**Computed maximum shift of a host atom and defect formation energy of lead interstitials**

Calculations with PBE in VASP 6.6.1 supply the maximum shift of a host atom and defect formation energy of 10 lead interstitials, and the table collects the results.

```
crystal     crystal structure                             defect  max. shift of a host atom (Å)  defect formation energy (eV)
Si4PbC5                   R3m  Pb interstitial, cell of 31 atoms                            1.5                          9.23
PbClF                  P4/nmm  Pb interstitial, cell of 25 atoms                            0.6                          4.02
Si4Ge6SnPb                 Pm  Pb interstitial, cell of 25 atoms                            2.3                          3.22
PbTe                rock salt  Pb interstitial, cell of 33 atoms                            0.4                          3.12
MgPb3Se4                 R-3m  Pb interstitial, cell of 33 atoms                            0.6                          2.96
SnPb2SeS2                P3m1  Pb interstitial, cell of 25 atoms                            1.2                          2.76
PbSb2O6                 P-31m  Pb interstitial, cell of 28 atoms                            1.9                          2.51
Au4PbBi                 F-43m  Pb interstitial, cell of 25 atoms                            1.5                          2.28
Ba5Al5Pb                P-6m2  Pb interstitial, cell of 34 atoms                            3.6                          0.80
Na2MgPb              P6_3/mmc  Pb interstitial, cell of 33 atoms                            0.5                          0.55
```

The two ends of the table in maximum shift of a host atom are the Pb interstitial in Ba5Al5Pb, with 3.6 Å, and the Pb interstitial in PbTe, with 0.4 Å, the former having the largest maximum shift of a host atom and the latter the smallest maximum shift of a host atom. No clear trend emerges when the defect formation energy is set against the maximum shift of a host atom for the crystals listed here. Throughout, the defects carry no charge, and their energies assume that atoms are exchanged with the pure elements.